Calculated longitudinal speed of sound and bulk modulus of crystals that contain molybdenum

MACE calculations at the MACE-MPA-0 level were carried out for 9 crystals that contain molybdenum, and the resulting longitudinal speed of sound and bulk modulus are tabulated below. No calculation is required for the mean atomic mass, which is determined by the formula.

| crystal | longitudinal speed of sound (km/s) | bulk modulus (GPa) | mean atomic mass (u) |
|---|---|---|---|
| MoTe2O9 (Cmmm) | 7.473 | 131.7 | 41.3 |
| CrMoC2 (P4/mmm) | 7.954 | 324.1 | 43.0 |
| TiCr2Mo3N6 (P-31m) | 9.339 | 409.9 | 43.6 |
| Cs2MoCl6 (Fm-3m) | 1.831 | 5.7 | 63.8 |
| NbMoN (P3m1) | 5.809 | 256.4 | 67.6 |
| Ta2VMoC4 (C2/m) | 7.335 | 343.5 | 69.6 |
| ReMo4 (C2/m) | 6.134 | 309.2 | 114.0 |
| TiIr2Mo5 (P-4m2) | 5.113 | 237.1 | 114.0 |
| TaPt2Mo (Pmm2) | 4.678 | 254.3 | 166.8 |

- Where the longitudinal speed of sound is higher, the bulk modulus is, as a rule, higher too.
- Against this trend, the bulk modulus of MoTe2O9 (131.7 GPa) is lower than that of NbMoN (256.4 GPa), even though the longitudinal speed of sound of MoTe2O9 (7.473 km/s) is higher than that of NbMoN (5.809 km/s).
- Although MoTe2O9 and Ta2VMoC4 have almost equal longitudinal speeds of sound, 7.473 km/s and 7.335 km/s, their bulk moduli are clearly different, at 131.7 GPa and 343.5 GPa.